Using VASP with r2SCAN, we computed the mean nearest-neighbour distance and formation energy of 9 crystals of space group Pnma that contain boron. The table gives the values. The mean atomic mass needed no calculation beyond the formula.

| crystal | mean nearest-neighbour distance (Å) | formation energy (eV/atom) | mean atomic mass (u) |
|---|---|---|---|
| SrGaBO4 | 1.670 | −2.70 | 33.16 |
| BaGaBO4 | 1.682 | −2.67 | 40.27 |
| GaPbBO4 | 1.665 | −2.12 | 50.25 |
| GaSnBO4 | 1.650 | −2.12 | 37.61 |
| TiB | 2.081 | −0.89 | 29.34 |
| Ni3B | 2.009 | −0.25 | 46.72 |
| Pt3B | 2.147 | −0.18 | 149.01 |
| Fe3B | 2.102 | −0.16 | 44.59 |
| Co2B | 2.061 | −0.11 | 42.89 |

Crystals with a larger mean nearest-neighbour distance mostly had a higher formation energy as well, though not in every case. The trend did not hold for SrGaBO4 and GaSnBO4: SrGaBO4 had the larger mean nearest-neighbour distance (1.670 Å, against 1.650 Å for GaSnBO4), but its formation energy, −2.70 eV/atom, was lower than that of GaSnBO4, −2.12 eV/atom.